We calculated mean nearest-neighbour distance and basal-plane lattice thermal conductivity at 300 K for 7 crystals of space group P6_3/mmc with PBEsol, using GPAW 26.7.0, and put the results in the table below.

```
crystal  mean nearest-neighbour distance (Å)  basal-plane lattice thermal conductivity at 300 K (W/(m K))
Si                                      2.35                                                       107.86
AlCuO2                                  1.88                                                        54.06
LiNbS2                                  2.49                                                        21.60
NaBeBi                                  2.76                                                         6.56
Li3P                                    2.48                                                         3.23
Li3As                                   2.54                                                         3.09
InTlS2                                  2.76                                                         1.49
```

Crystals with a larger mean nearest-neighbour distance mostly have a lower basal-plane lattice thermal conductivity at 300 K. It doesn't hold for NaBeBi compared with Li3As. Its mean nearest-neighbour distance is larger (2.76 Å against 2.54 Å), yet its basal-plane lattice thermal conductivity at 300 K, at 6.56 W/(m K), is higher than that of Li3As, at 3.09 W/(m K).

If you split off the 3 crystals that contain lithium, their average basal-plane lattice thermal conductivity at 300 K is 9.31 W/(m K), compared with 42.49 W/(m K) for the others. Of all the crystals listed, Si comes out with the highest basal-plane lattice thermal conductivity at 300 K, 107.86 W/(m K), while InTlS2 has the lowest, 1.49 W/(m K).